Calculations with PBE in CP2K supply the density of states near the Fermi level and formation energy of 11 crystals that contain silver, which the following table sets side by side. One column, the mean atomic mass, stands apart: the formula determines it, not the calculations.

```
crystal     structure  mean atomic mass (u)  DOS within 0.2 eV of the Fermi level (states/eV per atom)  formation energy (eV/atom)
NbAg             Pmma                 100.4                                                       0.64                        0.28
AlCo2Ag        P4/mmm                  63.2                                                       1.12                        0.10
AlCo2Ag2As       P3m1                  72.6                                                       0.74                        0.09
Ag3Sn4           Amm2                 114.1                                                       0.39                        0.09
InAg2        P6_3/mmc                 110.2                                                       0.26                       −0.01
Ga6AgAu          R-3m                  90.4                                                       0.35                       −0.02
TiAgIrMo         Pmm2                 111.0                                                       1.01                       −0.03
Li2Ag          P6/mmm                  40.6                                                       0.33                       −0.16
La2AlAg5         R-3m                 105.5                                                       0.54                       −0.23
CaAg4Sb2         R-3m                 102.2                                                       0.15                       −0.27
KIn2AgSe2       P-3m1                  89.1                                                       0.24                       −0.52
```

No crystal here has a formation energy above that of NbAg, 0.28 eV/atom, and none falls below that of KIn2AgSe2, −0.52 eV/atom. Where the density of states near the Fermi level is higher, the formation energy tends to be higher too. The trend does not hold for La2AlAg5 and InAg2. The density of states near the Fermi level of La2AlAg5 (0.54 states/eV per atom) exceeds that of InAg2 (0.26 states/eV per atom), while the formation energy of La2AlAg5 (−0.23 eV/atom) is lower than the −0.01 eV/atom of InAg2. Compare TiAgIrMo with Ag3Sn4 and the rule fails again. The density of states near the Fermi level is higher for TiAgIrMo, 1.01 states/eV per atom rather than 0.39 states/eV per atom. The formation energy, however, is lower for TiAgIrMo: −0.03 eV/atom, where Ag3Sn4 has 0.09 eV/atom.